Shear modulus and minimum direct gap in crystals that contain selenium

We calculated the shear modulus and minimum direct gap of 9 crystals that contain selenium. The method was PBEsol. The program was VASP 6.6.1. The results are collected in the table below.

<table>
<tr><th>crystal</th><th>shear modulus (GPa)</th><th>minimum direct gap (eV)</th></tr>
<tr><td>AlGaCu2Se4 (I-4)</td><td>30.11</td><td>0.52</td></tr>
<tr><td>Al2SeS2 (Imm2)</td><td>20.65</td><td>1.07</td></tr>
<tr><td>Zn3Se2S (I-4m2)</td><td>30.02</td><td>1.44</td></tr>
<tr><td>ZnSe (P4_2/mnm)</td><td>18.69</td><td>1.37</td></tr>
<tr><td>Li2AlGaSe4 (I-4)</td><td>16.89</td><td>2.50</td></tr>
<tr><td>Sr2SeS (P4/mmm)</td><td>31.67</td><td>2.13</td></tr>
<tr><td>Zn3CdSe2S2 (Cmm2)</td><td>26.32</td><td>1.21</td></tr>
<tr><td>Na3LuCdSe4 (P-43m)</td><td>9.35</td><td>1.21</td></tr>
<tr><td>Cs2Se3 (Cmc2_1)</td><td>7.18</td><td>0.84</td></tr>
</table>

The shear modulus and the minimum direct gap do not follow each other in any clear way. Knowing one does not tell you the other in this table. A similar shear modulus does not mean a similar minimum direct gap. AlGaCu2Se4 has 30.11 GPa and Zn3Se2S has 30.02 GPa. Yet their minimum direct gap values are 0.52 eV and 1.44 eV.